Exercise on crystals that contain gold: mean nearest-neighbour distance and density

For this exercise we calculated the mean nearest-neighbour distance and density of 8 crystals that contain gold with PBEsol, using the unnamed plane-wave code, and collected the results in the table. Mind that the mean atomic mass was not calculated in the same sense as the other columns: it is fixed by the chemical formula.

```
crystal	structure	mean nearest-neighbour distance (Å)	density (g/cm³)	mean atomic mass (u)
CaAu2O4	I4_1/a	2.064	9.2	71.14
ScZnAu6	Cmmm	2.864	15.8	161.52
Zr2CuAuSi4	P-4m2	2.612	7.3	69.41
YAuGe	P6_3mc	2.727	9.8	119.50
AgAu	Pmmn	2.846	15.0	152.42
Li12Au4SO11	Amm2	1.947	5.8	38.54
Na2AgAuTeSe	Pmm2	2.885	6.7	92.90
In2Au3Sn	C2/m	2.742	12.5	156.54
```

In most cases, the crystal with the higher mean atomic mass also has the larger mean nearest-neighbour distance. The tendency does not hold for In2Au3Sn and Na2AgAuTeSe. The mean atomic mass of In2Au3Sn is higher, 156.54 u against 92.90 u, but its mean nearest-neighbour distance, 2.742 Å, is smaller than that of Na2AgAuTeSe, 2.885 Å. Of the crystals in the table, Na2AgAuTeSe has the largest mean nearest-neighbour distance, 2.885 Å, and Li12Au4SO11 has the smallest, 1.947 Å.